Crystals that contain gallium: minimum direct gaps

We run VASP with PBE+D3 on 20 crystals that contain gallium and report their calculated minimum direct gaps in the table. Before these calculations, we relax the crystal structures with PBEsol. Unlike the other columns, the mean atomic mass depends only on the formula. The calculations do not tell whether each of these crystals can actually be made. Some of them exist only on paper.

| crystal | structure | minimum direct gap (eV) | mean atomic mass (u) |
|---|---|---|---|
| Ga3InAs4 | P-43m | 0.2 | 77.96 |
| AlGaInSb3 | Imm2 | 0.3 | 96.13 |
| Ga2In2AsP3 | Cm | 0.7 | 67.12 |
| Al2GaInSe6 | Cm | 0.7 | 71.23 |
| GaInP2 | P3m1 | 0.7 | 61.62 |
| AlGaBP3 | Imm2 | 0.8 | 33.41 |
| GaAlAs2 | R3m | 0.8 | 61.64 |
| Al3Ga2As5 | C2 | 1.4 | 59.50 |
| Al4GaAs5 | I-4 | 1.6 | 55.23 |
| AlGaInN3 | P2_1 | 1.7 | 42.26 |
| GaP | zinc blende | 1.9 | 50.35 |
| Al3Ga2P5 | C2 | 2.1 | 37.53 |
| AlGa5N6 | P3m1 | 2.2 | 38.30 |
| AlGaIn2O6 | R3 | 2.3 | 42.23 |
| Ga2O3 | C2/m | 2.3 | 37.49 |
| GaAlN2 | P3m1 | 2.9 | 31.18 |
| Al2GaInO6 | Cm | 3.1 | 33.45 |
| AlGaO3 | Cm | 3.4 | 28.94 |
| La2AlGaO6 | R-3 | 4.4 | 47.05 |
| GaPO4 | C222_1 | 4.6 | 27.45 |

Crystals with a higher mean atomic mass mostly have a smaller minimum direct gap. One exception involves La2AlGaO6 and AlGaBP3. The mean atomic mass of La2AlGaO6 is higher (47.05 u against 33.41 u), but its minimum direct gap is larger (4.4 eV against 0.8 eV).

The minimum direct gap ranges from 0.2 eV for Ga3InAs4 to 4.6 eV for GaPO4. Splitting the table, we find a mean minimum direct gap of 3.4 eV for the 6 crystals that contain oxygen and of 1.3 eV for all others. Compare AlGaBP3 and Al2GaInO6: the mean atomic mass is almost equal (33.41 u, 33.45 u), whereas the minimum direct gap differs clearly (0.8 eV, 3.1 eV).